For 15 crystals that contain oxygen, the maximum atomic spin moments were calculated with PW91 in FLEUR. The results are given below. All structures had previously been relaxed with PBEsol. No calculation is needed for the mean atomic mass, which is fixed by the formula.

| crystal | structure | mean atomic mass (u) | max. spin moment of an atom (μB) |
|---|---|---|---|
| Er2BiO2 | I4/mmm | 115.10 | 2.68 |
| Hf2NbMoO8 | Amm2 | 56.15 | 1.37 |
| Ba2MnMoO6 | Fm-3m | 52.15 | 3.40 |
| CdCuO2 | P3m1 | 51.99 | 0.00 |
| LaCoO3 | cubic perovskite | 49.17 | 1.20 |
| LaFeO3 | cubic perovskite | 48.55 | 2.31 |
| La2TiFeO6 | P4/mmm | 47.75 | 1.33 |
| CuRh2O4 | spinel | 47.62 | 0.00 |
| MoO2 | rutile | 42.65 | 1.35 |
| NiO | R-3m | 37.35 | 1.36 |
| Mn3ZnO4 | R-3m | 36.77 | 4.15 |
| Mn3CuO4 | R-3m | 36.54 | 3.94 |
| MgNi3O4 | Pm-3m | 33.05 | 1.35 |
| MnFe2O4 | spinel | 32.95 | 3.82 |
| Ti3VO8 | C2/m | 26.88 | 0.76 |

Knowing the maximum atomic spin moment of a crystal here says little about its mean atomic mass. The 4 crystals that contain manganese have a mean maximum atomic spin moment of 3.83 μB, against 1.25 μB for the others.